We calculated the band gap, ionisation energy and electron affinity of 11 films that contain scandium. The method was PBE, and the program was GPAW 26.7.0. The results are in the table. The geometries came from an earlier relaxation with PBEsol.

```
crystal	crystal structure	film	band gap (eV)	ionisation energy (eV)	electron affinity (eV)
Y2ScBiN4(11-20)	–	8 Å, Bi at the surface	1.3	3.1	1.801
Sc2Al4Ga3N9(010)	–	14 Å, Sc at the surface	1.4	3.4	1.948
YScIn2N4(010)	–	9 Å, Y at the surface	1.4	3.4	2.047
ScGaN2(010)	Pmc2_1	5.9 Å	1.5	3.8	2.233
YScInN3(001)	–	10 Å, Y at the surface	0.5	2.8	2.295
CsScF4(100)	I-4m2	16.2 Å	5.6	7.9	2.325
Sc2GaN3(001)	I4/mmm	6.6 Å	1.0	3.4	2.405
ScAlGaN3(110)	I4mm	6.5 Å	1.5	4.1	2.620
ScAlO3(11-20)	R3c	7.6 Å	3.7	6.6	2.939
Sc2Ge2Te3Se2(010)	Cm	11.4 Å	0.9	4.7	3.823
ScAlIn2N4(010)	–	9 Å, Al at the surface	0.8	4.7	3.901
```

The largest electron affinity belonged to ScAlIn2N4(010). It came to 3.901 eV. The smallest belonged to Y2ScBiN4(11-20), at 1.801 eV. Ionisation energy and electron affinity tended to rise together. A higher ionisation energy usually came with a larger electron affinity. Sc2Al4Ga3N9(010) went against this. Its ionisation energy was higher than that of YScInN3(001) (3.4 eV against 2.8 eV). Yet its electron affinity was smaller: 1.948 eV against 2.295 eV. The 3 crystals that contain yttrium had a mean electron affinity of 2.048 eV. The others averaged 2.774 eV.